**Crystals of three elements: longitudinal speed of sound and elastic constant C33**

For 15 crystals of three elements, longitudinal speed of sound and elastic constant C33 were computed with PBEsol, using the unnamed code, and are collected below. The mean atomic mass is not a calculated result but follows directly from the formula.

| crystal | structure | mean atomic mass (u) | longitudinal speed of sound (km/s) | C33 (GPa) |
|---|---|---|---|---|
| GaBSb2 | P3m1 | 81.0 | 4.525 | 170.5 |
| GaInS3 | R-3 | 56.1 | 5.152 | 133.8 |
| LuGaO3 | R-3 | 58.5 | 5.677 | 264.6 |
| Sn4Te3Se | R3m | 117.1 | 3.339 | 50.9 |
| ZrMoSi2 | R-3m | 60.8 | 5.910 | 169.1 |
| AlInAs2 | I-42d | 72.9 | 4.738 | 93.1 |
| TaSi2C3 | P3m1 | 45.5 | 7.292 | 435.6 |
| Ti2Co3Ir3 | R-3m | 106.1 | 5.892 | 543.2 |
| Ti6NO2 | P-31m | 37.0 | 8.177 | 363.3 |
| HfMoN2 | P312 | 75.6 | 6.956 | 744.2 |
| CuAuSn2 | P-3m1 | 124.5 | 3.645 | 174.0 |
| ScGaO3 | P6_3cm | 32.5 | 7.832 | 323.4 |
| HfV3N4 | P4/mmm | 48.4 | 7.698 | 568.0 |
| ScIn3C3 | P-6m2 | 60.8 | 4.643 | 119.2 |
| TiRuGe | P-62m | 73.9 | 6.134 | 250.0 |

HfMoN2 has the highest elastic constant C33 of the set, 744.2 GPa, while the lowest elastic constant C33 is that of Sn4Te3Se, 50.9 GPa. Set side by side, longitudinal speed of sound and elastic constant C33 mostly move in the same direction, a higher longitudinal speed of sound going with a higher elastic constant C33. An exception is Ti6NO2 against HfMoN2. Its longitudinal speed of sound is higher (8.177 km/s against 6.956 km/s), yet its elastic constant C33 is lower (363.3 GPa against 744.2 GPa). Also off the trend are GaInS3 and CuAuSn2. The longitudinal speed of sound of GaInS3 is higher (5.152 km/s against 3.645 km/s), while its elastic constant C33 is lower than that of CuAuSn2 (133.8 GPa against 174.0 GPa). Similar longitudinal speed of sound does not mean similar elastic constant C33 here. ZrMoSi2 (5.910 km/s) and Ti2Co3Ir3 (5.892 km/s) reach 169.1 GPa and 543.2 GPa respectively. The 3 crystals that contain nitrogen have a mean elastic constant C33 of 558.5 GPa, against 227.3 GPa for the rest.